**Films that contain fluorine: minimum direct gap and ionisation energy**

Listed in this table are 7 films that contain fluorine, together with their minimum direct gap and ionisation energy. All values were calculated with r2SCAN+rVV10 using VASP 6.6.1. The crystal structures had previously been relaxed with PBEsol, and these calculations were made on the relaxed structures.

| crystal | crystal structure | film | minimum direct gap (eV) | ionisation energy (eV) |
|---|---|---|---|---|
| BaZnAsF(100) | P4/nmm | 8.4 Å | 1.3 | 3.764 |
| K3Ca3Se2C3O7F3(11-20) | – | 8 Å, Se at the surface | 3.3 | 5.307 |
| RbSO2F(001) | P2_1/m | 6.8 Å | 4.9 | 6.598 |
| ZrNF(110) | half-Heusler | 9.1 Å | 3.5 | 5.039 |
| LaTeF(100) | P4/nmm | 10.6 Å | 1.6 | 4.453 |
| KCaCO3F(11-20) | – | 8 Å, O at the surface | 4.6 | 6.075 |
| K3Ca3C3S2O7F3(11-20) | – | 8 Å, S at the surface | 3.9 | 5.801 |

Crystals with a higher ionisation energy tend, on the whole, to have a larger minimum direct gap as well. Compare K3Ca3Se2C3O7F3(11-20) and ZrNF(110): the ionisation energy is higher for K3Ca3Se2C3O7F3(11-20) (5.307 eV against 5.039 eV), whereas the minimum direct gap of K3Ca3Se2C3O7F3(11-20) is smaller (3.3 eV against 3.5 eV). This does not follow the tendency. The mean ionisation energy is 5.945 eV for the 4 crystals that contain oxygen, as against 4.419 eV for the rest of the table. At the upper end of the range in ionisation energy stands RbSO2F(001), with 6.598 eV. At the lower end stands BaZnAsF(100), with 3.764 eV.